Calculations with HSE06 in the unnamed plane-wave code provide the gap between filled and empty levels and maximum atomic spin moment of the 15 point defects in crystals that contain oxygen gathered in the table below. Before these calculations were made, the structures had been relaxed with a different method, LDA.

```
crystal     crystal structure                                                                defect  gap between filled and empty levels (eV)  max. spin moment of an atom (μB)
KCoO2                  P4/nmm                                            Pb-doped, cell of 32 atoms                                      1.51                             2.767
CrAuO2                   C2/m                                   Cr-on-Au antisite, cell of 32 atoms                                      0.82                             3.140
ZrTi2Pb3O9                 Cm                                            Cl-doped, cell of 30 atoms                                      0.00                             0.272
Ti2NbVO8                   Cm                                            Zr-doped, cell of 36 atoms                                      1.15                             1.369
Al3GaO6                    R3                            Al vacancy (site 3 of 3), cell of 39 atoms                                      0.33                             0.534
YScAl2O6                   R3                                            Hg-doped, cell of 40 atoms                                      0.00                             0.158
Ba2TiSnO6               Fm-3m                                          Sn vacancy, cell of 39 atoms                                      0.00                             0.438
AlInO3                    R3c                                          Al vacancy, cell of 39 atoms                                      0.34                             0.510
La3YO6                     Cm                            La vacancy (site 2 of 3), cell of 29 atoms                                      0.14                             0.735
ScZnInO4                  R3m                                          Sc vacancy, cell of 27 atoms                                      0.14                             0.360
HfMnO3                    R3c                                           O vacancy, cell of 39 atoms                                      2.17                             4.063
La3LuO6                    Cm                            La vacancy (site 3 of 3), cell of 29 atoms                                      0.89                             0.482
ZrTi3O8                  Cmmm                                          Zr vacancy, cell of 47 atoms                                      0.14                             0.495
La2O3                    C2/m  N-doped, −2.4% biaxial strain in the (10-10) plane, cell of 40 atoms                                      2.08                             0.685
BaSrTiSnO6               Pmm2                            O vacancy (next to 1 Ti), cell of 29 atoms                                      1.02                             0.552
```

A tendency can be seen between the two properties, in that a larger maximum atomic spin moment usually comes with a larger gap between filled and empty levels. The tendency does not hold everywhere. Compared with the La vacancy in La3LuO6, the La vacancy in La3YO6 has the larger maximum atomic spin moment (0.735 μB against 0.482 μB) but a gap between filled and empty levels that is smaller, 0.14 eV against 0.89 eV.